Listed below are the minimum direct gap, volume per atom and density of 20 crystals that contain germanium, as calculated with r2SCAN in VASP.

| crystal | minimum direct gap (eV) | volume per atom (Å³) | density (g/cm³) |
|---|---|---|---|
| Si14GePb (P-4m2) | 0.2 | 21.21 | 3.29 |
| Si2Ge4SnPb (I-4) | 0.3 | 25.18 | 5.54 |
| SiGeSn2 (P-4m2) | 0.3 | 27.93 | 5.03 |
| GeBi2Te2S2 (Cm) | 0.4 | 31.66 | 6.07 |
| Si3Ge2Sn (P3m1) | 0.5 | 23.21 | 4.15 |
| ZnGeAs2 (I-42d) | 0.6 | 22.55 | 5.30 |
| SiGe (Pnnm) | 0.7 | 21.30 | 3.93 |
| HfGeSO2 (P4/mmm) | 1.3 | 16.61 | 6.30 |
| MgGeAs2 (Pna2_1) | 1.3 | 24.72 | 4.14 |
| SiGe2 (Imm2) | 1.3 | 21.80 | 4.40 |
| TiGeSn2Se4S4 (C2) | 1.3 | 28.62 | 3.88 |
| GeSnSe4 (I-4) | 1.8 | 30.31 | 4.63 |
| NaLaGe2O6 (I-42m) | 1.9 | 10.65 | 6.28 |
| TaIrGe (half-Heusler) | 2.0 | 17.89 | 13.79 |
| TiSi2GeO8 (Immm) | 2.1 | 8.84 | 4.77 |
| ZrSi3Ge2N8 (C2) | 2.4 | 10.99 | 4.67 |
| Si3Ge2SnN8 (C2) | 3.0 | 10.99 | 4.97 |
| SiGeSnO6 (Cc) | 3.5 | 12.67 | 4.59 |
| La2MgGeO6 (R-3) | 5.0 | 11.72 | 6.67 |
| HfSi2GeO8 (P3) | 5.3 | 18.61 | 3.24 |

The density is highest for TaIrGe (13.79 g/cm³) and lowest for HfSi2GeO8 (3.24 g/cm³). If you sort the crystals by volume per atom, the density does not rise or fall in any clear pattern. Dividing the mean atomic mass by the volume per atom gives the density. For mass in u and volume in Å³, the factor 1.6605 turns this into g/cm³.